Below are 11 crystals that contain zirconium with their volume per atom, longitudinal speed of sound, Debye temperature and Poisson's ratio. All values were calculated with PET-MAD-S 1.6 using UPET 0.3.1.

```
crystal      structure  volume per atom (Å³)  longitudinal speed of sound (km/s)  elastic Debye temperature (K)  Poisson's ratio
ZrTiSiGe            Pm                16.905                                 6.3                            473            0.237
ZrHfMo2N4         P2/m                11.067                                 7.2                            619            0.245
Zr2Nb2Si3Ge         Pm                16.649                                 6.4                            480            0.252
ZrHf2N2           P2/m                14.115                                 5.3                            411            0.256
Zr2TaSiC4         P3m1                14.293                                 6.5                            468            0.310
ZrBN2Cl          I-4m2                13.835                                 6.9                            412            0.391
ZrTi2VSi8         Amm2                14.415                                 7.7                            632            0.203
ZrWN2              P-6                11.773                                 6.7                            548            0.272
Zr4PdPt3Ge4      P-43m                19.577                                 4.7                            285            0.342
ZrWC2             Pmm2                11.871                                 6.5                            526            0.274
Zr10AlGaPb6      P-31m                22.298                                 4.3                            295            0.233
```

- Among these, ZrTi2VSi8 has the highest longitudinal speed of sound (7.7 km/s) and Zr10AlGaPb6 has the lowest longitudinal speed of sound (4.3 km/s).
- In most cases, the crystals with a higher longitudinal speed of sound also show a higher Debye temperature.
- Compare ZrBN2Cl with Zr2Nb2Si3Ge. Although the longitudinal speed of sound of ZrBN2Cl is higher (6.9 km/s against 6.4 km/s), its Debye temperature is lower, at 412 K against 480 K.